# Calculated band gaps of crystals with the cubic perovskite structure

For 14 crystals with the cubic perovskite structure, I ran LAK calculations in VASP and collected the band gaps in the table below. Before these calculations, the structures had been relaxed with PBE. The mean atomic mass follows from the formula alone and was not computed.

```
crystal  band gap (eV)  mean atomic mass (u)
CsSnI3             0.7                 126.5
KSnI3              0.6                 107.7
HfPbO3             3.0                  86.7
SnPbO3             2.2                  74.8
PbZrO3             2.9                  69.3
SrHfO3             4.5                  62.8
PbTiO3             2.2                  60.6
BaZrO3             3.8                  55.3
SrSnO3             2.2                  50.9
BaTiO3             2.3                  46.6
SrMoO3             0.0                  46.3
SrNbO3             0.0                  45.7
SrZrO3             4.0                  45.4
YTiO3              0.0                  37.0
```

Split the table into the 3 crystals that contain zirconium and the others: the mean band gap is 3.6 eV for the first group and 1.6 eV for the second. In this table the band gap and the mean atomic mass show no clear relation.